This table reports calculated mean nearest-neighbour distance and surface energy for 12 films with (11-20) faces. The calculations were made with PBE in GPAW.

```
crystal            crystal structure    film  mean nearest-neighbour distance (Å)  surface energy (J/m²)
Pb2TeSe(11-20)                  R-3m   4.5 Å                                 2.91                  0.168
Ge2SnTeSe2(11-20)               P3m1   4.2 Å                                 2.67                  0.155
AlIn2SbAs2(11-20)               P3m1   8.7 Å                                 2.60                  0.372
FePd(11-20)                     R-3m   9.5 Å                                 2.58                  1.643
AlInSbP(11-20)                   R3m   8.6 Å                                 2.49                  0.523
SrCuP(11-20)                P6_3/mmc   4.1 Å                                 2.48                  0.816
As(11-20)                       R-3m   9.5 Å                                 2.43                  0.604
CrCuAsBr(11-20)                  R3m   5.6 Å                                 2.35                  0.283
BeGeAs2(11-20)                   R3m   5.8 Å                                 2.30                  0.725
NaCoO2(11-20)               P6_3/mmc   4.4 Å                                 1.95                  1.419
BP(11-20)                       R-3m   4.8 Å                                 1.80                  1.977
SiC(11-20)                      R-3m  13.9 Å                                 1.72                  2.381
```

The table shows a general trend of smaller mean nearest-neighbour distances in crystals with higher surface energies. Compared with CrCuAsBr(11-20), FePd(11-20) has a higher surface energy, 1.643 J/m² against 0.283 J/m². Its mean nearest-neighbour distance, however, is larger: 2.58 Å for FePd(11-20) and 2.35 Å for CrCuAsBr(11-20). SiC(11-20) has the highest surface energy in the table, at 2.381 J/m², while Ge2SnTeSe2(11-20) has the lowest, at 0.155 J/m².